## Minimum optical phonon frequency, transverse speed of sound, Poisson's ratio and longitudinal speed of sound for crystals of space group Imma: calculated values

The following table holds calculated values of the minimum optical phonon frequency, transverse speed of sound, Poisson's ratio and longitudinal speed of sound for 7 crystals of space group Imma. The calculations were done with PET-OMAD-S in UPET.

```
crystal,min. optical phonon at Γ (cm⁻¹),transverse speed of sound (km/s),Poisson's ratio,longitudinal speed of sound (km/s)
TiVRe,135.16,2.4,0.364,5.134
ZrNbW,113.01,2.0,0.385,4.517
ZrSnS4,36.16,2.6,0.233,4.350
Hf4SiC,71.58,1.8,0.343,3.614
AlCuW,86.88,3.0,0.281,5.396
TaVRe,115.52,2.2,0.356,4.747
Zr4SiC,81.56,2.4,0.324,4.661
```

Where the minimum optical phonon frequency is higher, the Poisson's ratio is mostly higher too. This does not hold for AlCuW and Hf4SiC. The minimum optical phonon frequency of AlCuW is higher (86.88 cm⁻¹ against 71.58 cm⁻¹), but its Poisson's ratio is lower, at 0.281 against 0.343. The highest minimum optical phonon frequency in the table is found for TiVRe (135.16 cm⁻¹), and the lowest for ZrSnS4 (36.16 cm⁻¹).